## Computed electron affinity, band gap and ionisation energy for films with (11-20) faces

For 10 films with (11-20) faces, the electron affinity, band gap and ionisation energy were calculated with PBE+D3(BJ) in VASP 6.6.1. The results are given in the following table. Structural relaxation was carried out in advance with PBE, not with the method used for the values reported here.

```
crystal,crystal structure,film,electron affinity (eV),band gap (eV),ionisation energy (eV)
Si3C(11-20),P3m1,3.4 Å,4.439,0.156,4.59
MgZnO2(11-20),R-3m,4.6 Å,4.119,0.224,4.34
Al5As2P3(11-20),R3m,5.9 Å,5.084,0.366,5.45
AlIn2SbAs2(11-20),P3m1,6.6 Å,4.485,0.515,5.00
Cs2O(11-20),R-3m,12.8 Å,1.494,0.561,2.06
AlGa2As3(11-20),P3m1,10.2 Å,4.224,0.828,5.05
ZnHgTeSe(11-20),R3m,8.8 Å,4.245,1.046,5.29
ZnHgSeS(11-20),P3m1,8.3 Å,4.506,1.344,5.85
RbKH2(11-20),R-3m,4.1 Å,0.985,2.439,3.42
CaHCl(11-20),P6_3/mmc,5.8 Å,1.696,2.875,4.57
```

As a rule, though not without exceptions, the crystals with the larger electron affinity are also those with the higher ionisation energy. The tendency is not followed by Si3C(11-20) and AlGa2As3(11-20). Here Si3C(11-20) has the larger electron affinity, 4.439 eV compared with 4.224 eV, while its ionisation energy of 4.59 eV is lower than the value of 5.05 eV for AlGa2As3(11-20). A second exception is given by AlIn2SbAs2(11-20) and ZnHgTeSe(11-20). Of the two, the larger electron affinity belongs to AlIn2SbAs2(11-20) (4.485 eV, against 4.245 eV for ZnHgTeSe(11-20)), while its ionisation energy of 5.00 eV is nonetheless lower than the 5.29 eV of ZnHgTeSe(11-20).